We calculated the density and volume per atom of 12 crystals of space group P3m1 with MACE-MPA-0, using MACE, and the results are collected in the following table. The mean atomic mass was obtained from the formula and not from the calculations.

| crystal | mean atomic mass (u) | density (g/cm³) | volume per atom (Å³) |
|---|---|---|---|
| CdHg2Se3 | 125.1 | 6.731 | 30.856 |
| Al3GaSb4 | 79.7 | 4.428 | 29.890 |
| SiGe2Pb | 95.1 | 5.872 | 26.903 |
| Ga3InAs4 | 78.0 | 5.124 | 25.265 |
| InAu | 155.9 | 10.709 | 24.173 |
| Zn8TeS7 | 54.7 | 4.282 | 21.209 |
| AgPt | 151.5 | 15.145 | 16.608 |
| ScBiO3 | 60.4 | 7.333 | 13.674 |
| CoNiMo2 | 77.4 | 9.504 | 13.521 |
| TiAl2CoNi2 | 46.4 | 6.208 | 12.401 |
| TaNbCN | 75.0 | 11.008 | 11.309 |
| NbSi7C8 | 24.1 | 3.621 | 11.053 |

The largest volume per atom in the table is that of CdHg2Se3, at 30.856 Å³, whereas NbSi7C8, at 11.053 Å³, has the smallest. There is a tendency for the mean atomic mass to increase along with the volume per atom: crystals with a larger volume per atom mostly have a higher mean atomic mass. An exception is Al3GaSb4: its volume per atom (29.890 Å³) is larger than that of InAu (24.173 Å³), yet its mean atomic mass (79.7 u) is lower than that of InAu (155.9 u).